The distance to the site's neighbours and change in volume per atom shown in the table for 11 magnesium-doped crystals are not measured but computed, using SevenNet-l3i5 as implemented in SevenNet.

```
crystal      crystal structure                                                                 defect  mean distance to neighbours (Å)  change in volume (%)
Ti3Pd5                  P4/mmm                                             Mg-doped, cell of 32 atoms                             2.93                 0.325
GaCuTe2                  I-42d      Mg-doped, +2% biaxial strain in the (001) plane, cell of 32 atoms                             2.79                 1.435
ZnTe               zinc blende                                             Mg-doped, cell of 32 atoms                             2.79                 1.005
AlPd                 CsCl type                                             Mg-doped, cell of 32 atoms                             2.79                 0.757
Al4Ga2Sb5As               P3m1                                             Mg-doped, cell of 48 atoms                             2.78                 0.715
Al2GaIn3As6               P3m1                                             Mg-doped, cell of 36 atoms                             2.58                -0.416
Be2GaCuSe4               I-42m                                             Mg-doped, cell of 32 atoms                             2.55                 2.252
AgCl                 rock salt                                             Mg-doped, cell of 32 atoms                             2.54                 0.616
AlN                  rock salt                                             Mg-doped, cell of 54 atoms                             2.10                -0.226
GaN                     Cmc2_1  Mg-doped, +1.2% biaxial strain in the (11-20) plane, cell of 32 atoms                             2.06                 0.800
Ga3AlN4                 Pmc2_1                                             Mg-doped, cell of 32 atoms                             2.05                 1.798
```

Of all the crystals in the table, Mg-doped Be2GaCuSe4 has the largest change in volume per atom, at 2.252 %, whereas Mg-doped Al2GaIn3As6 has the smallest change in volume per atom, at -0.416 %. Knowing the distance to the site's neighbours of a crystal in this table tells us little about its change in volume per atom, since the two are not related in any evident way. Although Mg-doped Be2GaCuSe4 and Mg-doped AgCl hardly differ in distance to the site's neighbours (2.55 Å and 2.54 Å), they are clearly apart in change in volume per atom, the values being 2.252 % for Mg-doped Be2GaCuSe4 and 0.616 % for Mg-doped AgCl.